### Maximum zone-centre phonon frequency without LO shift, product of resistivity and mean free path, c-axis phonon-limited resistivity at 300 K and basal-plane Drude plasma energy of crystals that contain boron: calculated values

Using the unnamed code with PBEsol, I calculated the maximum zone-centre phonon frequency without LO shift, product of resistivity and mean free path, c-axis phonon-limited resistivity at 300 K and basal-plane Drude plasma energy of 7 crystals that contain boron, and these are the values.

| crystal | structure | max. phonon at Γ, no LO shift (cm⁻¹) | resistivity × mean free path (×10⁻¹⁶ Ω m²) | c-axis phonon-limited resistivity at 300 K (μΩ cm) | basal-plane Drude plasma energy (eV) |
|---|---|---|---|---|---|
| NbB2 | P6/mmm | 815 | 6.045 | 8.4 | 8.373 |
| HfNbB2 | R-3m | 622 | 9.550 | 8.4 | 6.129 |
| ScB2 | P6/mmm | 768 | 9.624 | 8.7 | 5.811 |
| WMoB | P3m1 | 699 | 10.162 | 8.8 | 4.947 |
| TiNbB | P3m1 | 588 | 12.651 | 76.0 | 3.893 |
| Mo2BAs | P-6m2 | 616 | 14.515 | 17.1 | 3.820 |
| LaCo2B2 | I4/mmm | 614 | 13.761 | 15.6 | 3.582 |

- The maximum zone-centre phonon frequency without LO shift and the c-axis phonon-limited resistivity at 300 K tend to run against each other: a higher maximum zone-centre phonon frequency without LO shift mostly comes with a lower c-axis phonon-limited resistivity at 300 K.
- ScB2 and HfNbB2 go against this. ScB2 has the higher maximum zone-centre phonon frequency without LO shift of the two (768 cm⁻¹ against 622 cm⁻¹), but its c-axis phonon-limited resistivity at 300 K of 8.7 μΩ cm is higher than the 8.4 μΩ cm of HfNbB2.
- At the top of the range in maximum zone-centre phonon frequency without LO shift is NbB2 with 815 cm⁻¹, at the bottom TiNbB with 588 cm⁻¹.